### Lattice parameter c, formation energy and density across crystals of space group I-42m that contain sulfur

This covers 15 crystals of space group I-42m that contain sulfur. For each one the table gives lattice parameter c, formation energy and density, calculated with PET-MAD-S 1.6+D3(BJ) in UPET 0.3.1.

```
crystal      c (Å)  formation energy (eV/atom)  density (g/cm³)
GaCd2AuS4  10.9798                       −0.68             5.63
Ag3PS4     10.7353                       −0.30             4.70
Li3PS4     10.0843                       −1.16             1.97
GaInAu2S4  11.8409                       −0.45             6.61
GaCd2CuS4  11.2288                       −0.79             4.70
Li2GaInS4  11.3303                       −1.24             3.27
Na3PS4     10.7053                       −1.06             1.90
K3PS4      11.8948                       −1.12             1.75
AlCd2AgS4  10.8698                       −0.92             4.43
Zn2GaCuS4  10.5661                       −0.91             4.33
GaInCu2S4  10.7359                       −0.73             4.68
Be2GaCuS4  10.1399                       −1.02             3.59
Zn2GeS4     9.8829                       −0.81             3.78
Cu2HgSiS4  10.2002                       −0.56             5.33
GaInAg2S4  12.1382                       −0.64             4.86
```

The highest formation energy in the table belongs to Ag3PS4 (−0.30 eV/atom). The lowest belongs to Li2GaInS4 (−1.24 eV/atom). There is a rough trend. A higher formation energy mostly comes with a higher density. GaCd2AuS4 and Ag3PS4 are a counterexample. With −0.30 eV/atom against −0.68 eV/atom, Ag3PS4 has the higher formation energy. But its density is lower: 4.70 g/cm³, against 5.63 g/cm³ for GaCd2AuS4. The mean formation energy is −0.62 eV/atom for the 3 crystals that contain silver. For all others it is −0.88 eV/atom. In GaInCu2S4 −0.73 eV/atom, GaInAg2S4 −0.64 eV/atom, GaInAu2S4 −0.45 eV/atom, one element is replaced by the next one down its group. Each step raises the formation energy.